### Density of states near the Fermi level and work function across a set of films with (111) faces

The table below gives the density of states near the Fermi level and work function of 11 films with (111) faces, calculated with PBE in GPAW. The crystal structures were relaxed beforehand with a different method, PBEsol.

| crystal | crystal structure | film | DOS within 0.2 eV of the Fermi level (states/eV per atom) | work function (eV) |
|---|---|---|---|---|
| Mg4Ge3Sn2(111) | – | 11 Å, Sn at the surface | 0.2 | 3.81 |
| Au(111) | – | 7 Å, Au at the surface | 0.3 | 4.92 |
| NiSi2(111) | fluorite | 12.4 Å | 0.3 | 4.55 |
| HfAl3(111) | Cu3Au type | 11.7 Å | 0.3 | 4.39 |
| V2Co3Si4(111) | – | 9 Å, V at the surface | 0.5 | 3.32 |
| Mo(111) | bcc | 8.1 Å | 0.7 | 4.01 |
| CoPt(111) | – | 8 Å, Pt at the surface | 0.9 | 5.27 |
| Co(111) | fcc | 12.0 Å | 0.9 | 5.06 |
| Fe9Pt5Ru6(111) | – | 11 Å, Ru at the surface | 1.3 | 5.19 |
| TaCo3(111) | Cu3Au type | 6.2 Å | 1.6 | 4.96 |
| Pt(111) | fcc | 20.5 Å | 1.8 | 5.64 |

- As a rule, the crystals with a higher density of states near the Fermi level also have a larger work function, though the rule is not strict.
- A counterexample is Mo(111), which has a higher density of states near the Fermi level than Au(111) (0.7 states/eV per atom against 0.3 states/eV per atom) and still a work function that is smaller (4.01 eV against 4.92 eV).
- It helps to group the crystals. Those that contain platinum, 3 in all, have a mean density of states near the Fermi level of 1.3 states/eV per atom, while the others come to 0.6 states/eV per atom.
- The density of states near the Fermi level runs from 0.2 states/eV per atom for Mg4Ge3Sn2(111) up to 1.8 states/eV per atom for Pt(111).